# Calculated mean nearest-neighbour distance, product of resistivity and mean free path, formation energy and Drude plasma energy for crystals that contain vanadium

Here we look at 8 crystals that contain vanadium. Their mean nearest-neighbour distance, product of resistivity and mean free path, formation energy and Drude plasma energy were calculated with PBEsol, using VASP 6.6.1, and are given in the table.

| crystal | structure | mean nearest-neighbour distance (Å) | resistivity × mean free path (×10⁻¹⁶ Ω m²) | formation energy (eV/atom) | Drude plasma energy (eV) |
|---|---|---|---|---|---|
| TaV3 | Fm-3m | 2.642 | 3.784 | 0.0464 | 7.727 |
| NbV | P4/nmm | 2.660 | 4.465 | 0.0486 | 7.313 |
| ZrTiVN3 | Imm2 | 2.093 | 7.907 | -1.6321 | 5.411 |
| TiTaVC3 | Imm2 | 2.122 | 9.626 | -0.7112 | 5.324 |
| ZrV2C3 | Immm | 2.105 | 10.429 | -0.5175 | 4.634 |
| TaVSi | P3m1 | 2.504 | 12.949 | 0.0363 | 4.385 |
| Ta2VWC2 | P3m1 | 2.113 | 12.953 | -0.4822 | 4.373 |
| HfVWC2 | R3m | 2.120 | 15.390 | -0.4790 | 4.188 |

The mean nearest-neighbour distance ranges from 2.093 Å for ZrTiVN3 up to 2.660 Å for NbV. Most of the time, the crystals whose mean nearest-neighbour distance is larger are also the ones whose formation energy is higher. One case that goes against this is TiTaVC3 compared with Ta2VWC2. With a mean nearest-neighbour distance of 2.122 Å against 2.113 Å, TiTaVC3 has the larger mean nearest-neighbour distance, but its formation energy of -0.7112 eV/atom is lower than the -0.4822 eV/atom of Ta2VWC2. The mean nearest-neighbour distance is almost the same for ZrTiVN3 (2.093 Å) and ZrV2C3 (2.105 Å), while the formation energy differs clearly: -1.6321 eV/atom against -0.5175 eV/atom.